Computed values for crystals that contain germanium: density and volume per atom

Calculations with PBE, performed in VASP, provide the density and volume per atom of 9 crystals that contain germanium, which are shown in the table. The column for mean atomic mass comes from the chemical formula alone and not from the calculations.

| crystal | structure | density (g/cm³) | volume per atom (Å³) | mean atomic mass (u) |
|---|---|---|---|---|
| CsGe2S2 | Pmc2_1 | 3.75 | 30.33 | 68 |
| Ge5F | Cmmm | 4.33 | 24.43 | 64 |
| SiGe3 | R3m | 4.47 | 22.82 | 61 |
| Ge3SnTe4 | I4/mmm | 6.14 | 28.64 | 106 |
| Ge5Sn | Cmmm | 6.35 | 20.99 | 80 |
| Tl2Cu2GeTe | R-3m | 8.48 | 24.02 | 123 |
| Hf2Ti2Ge3 | R-3m | 8.60 | 18.49 | 96 |
| PdGe | P4/nmm | 9.21 | 16.14 | 90 |
| PtGe | I4/mmm | 12.58 | 17.67 | 134 |

In general, the density is lower where the volume per atom is larger, with some exceptions. A case that does not fit is that of Ge3SnTe4 and Ge5F. The volume per atom is 28.64 Å³ for Ge3SnTe4 and 24.43 Å³ for Ge5F, and the density is 6.14 g/cm³ and 4.33 g/cm³, so the crystal with the larger volume per atom here has the higher density. The higher density of Ge3SnTe4 compared with Ge5F comes from its heavier atoms. Their mean mass is 106 u, against 64 u for Ge5F, which outweighs the larger volume per atom of Ge3SnTe4. In this set, CsGe2S2 stands at the top in volume per atom, with 30.33 Å³, and PdGe at the bottom, with 16.14 Å³.